**Calculated densities of crystals of space group R-3m**

The values below are calculated, not measured. They give the densities of 11 crystals of space group R-3m, from PBE+D3(BJ) runs in CP2K 2026.2. The mean atomic mass is not a calculated result. It follows from the formula.

```
crystal	density (g/cm³)	mean atomic mass (u)
Hg2AsBr	9.094	139.0
Bi2Se3	7.703	131.0
Bi2TeI	7.546	168.1
GeBi2I2	7.267	148.9
InAg3O2	6.841	78.4
In3Te4	6.628	122.1
Sb2Te2Se	6.326	115.5
Cd6As3P	6.110	93.0
Ga13C2	5.203	62.0
NaIn	4.328	68.9
P5Br2	3.892	45.0
```

The table shows a trend. When the mean atomic mass is higher, the density is mostly higher too. Compare Bi2TeI and Hg2AsBr: mean atomic mass 168.1 u and 139.0 u, density 7.546 g/cm³ and 9.094 g/cm³. Here the crystal with the higher mean atomic mass has the lower density, against the trend. In Bi2TeI each atom takes up 36.99 Å³. In Hg2AsBr it takes up 25.38 Å³. This difference explains why Bi2TeI is the less dense crystal, even with its heavier atoms. Density is simply mean atomic mass divided by volume per atom. Group the crystals that contain bismuth. There are 3 of them, with a mean density of 7.505 g/cm³. The others average 6.053 g/cm³. Of all crystals here, Hg2AsBr has the highest density. Its value is 9.094 g/cm³. The lowest density belongs to P5Br2, with 3.892 g/cm³.